We calculated the distance to the site's neighbours, change in volume per atom and maximum gap near the Fermi level of 7 point defects in crystals that contain silicon with PBE in ABINIT. The results are collected in the table.

| crystal | crystal structure | defect | mean distance to neighbours (Å) | change in volume (%) | max. gap near the Fermi level (eV) |
|---|---|---|---|---|---|
| Si3N4 | P6_3/m | Ge-doped, cell of 28 atoms | 1.8330 | 1.4 | 4.002 |
| TiSi5C6 | P3m1 | 20% P | 1.8719 | -0.5 | 0.527 |
| SiC | wurtzite | B-doped, +1.5% biaxial strain in the (0001) plane, cell of 36 atoms | 1.9602 | 0.7 | 2.125 |
| SiGe3O8 | C2/m | 16.7% Ga | 1.9702 | 1.2 | 2.079 |
| Si2SnC3 | P3m1 | Al-doped, cell of 24 atoms | 1.9929 | -3.1 | 0.781 |
| Si11Ge | P-4m2 | 4.55% B | 2.0823 | -3.8 | 0.408 |
| OsSi | R3 | 25% Ir, +1% biaxial strain in the (111) plane | 2.4213 | 0.9 | 0.421 |

The largest change in volume per atom belongs to Ge-doped Si3N4 (1.4 %). The smallest belongs to Si11Ge with 4.55% B (-3.8 %). As a tendency, the change in volume per atom is larger for the crystals with a larger maximum gap near the Fermi level. Al-doped Si2SnC3 and OsSi with 25% Ir run against this tendency. The maximum gap near the Fermi level is 0.781 eV for Al-doped Si2SnC3 and 0.421 eV for OsSi with 25% Ir, but the change in volume per atom of Al-doped Si2SnC3, -3.1 %, is smaller than that of OsSi with 25% Ir, 0.9 %.